Below are density of states near the Fermi level, surface energy and band gap for 15 films with (11-20) faces. All numbers come from PBE calculations run in GPAW.

| crystal | crystal structure | film | DOS within 0.2 eV of the Fermi level (states/eV per atom) | surface energy (J/m²) | band gap (eV) |
|---|---|---|---|---|---|
| Li2Ag(11-20) | R3m | 5.9 Å | 0.3 | 0.5 | 0.000 |
| PdTeSe(11-20) | P3m1 | 9.9 Å | 0.3 | 0.5 | 0.000 |
| AgAu(11-20) | R-3m | 7.3 Å | 0.3 | 0.9 | 0.000 |
| InNiCu(11-20) | P3m1 | 8.7 Å | 0.6 | 1.0 | 0.000 |
| Al(11-20) | hcp | 9.9 Å | 0.5 | 1.0 | 0.000 |
| YGa2(11-20) | P6/mmm | 8.5 Å | 0.8 | 1.2 | 0.000 |
| TiNbN2(11-20) | P3m1 | 8.0 Å | 0.6 | 1.3 | 0.000 |
| CoSi2(11-20) | CdI2 type | 4.2 Å | 1.0 | 1.4 | 0.000 |
| AgPt(11-20) | WC type | 4.2 Å | 1.0 | 1.5 | 0.000 |
| HfTiH4(11-20) | R-3m | 4.9 Å | 0.5 | 1.6 | 0.000 |
| TaAl(11-20) | WC type | 8.8 Å | 0.7 | 2.1 | 0.000 |
| MoP(11-20) | WC type | 14.6 Å | 0.7 | 2.4 | 0.000 |
| ZrHfN2(11-20) | P-6m2 | 6.3 Å | 0.6 | 2.4 | 0.000 |
| RuMo(11-20) | WC type | 5.5 Å | 1.2 | 2.6 | 0.000 |
| TiWC(11-20) | P3m1 | 6.0 Å | 0.9 | 3.3 | 0.000 |

Averaged over the 3 crystals that contain silver, the surface energy is 1.0 J/m², against 1.7 J/m² for the rest. The surface energy mostly follows the density of states near the Fermi level: the higher the one, the higher the other, with some exceptions. Compare CoSi2(11-20) with ZrHfN2(11-20). The density of states near the Fermi level of CoSi2(11-20) is 1.0 states/eV per atom, that of ZrHfN2(11-20) 0.6 states/eV per atom, and yet the surface energy of CoSi2(11-20) (1.4 J/m²) is lower than that of ZrHfN2(11-20) (2.4 J/m²).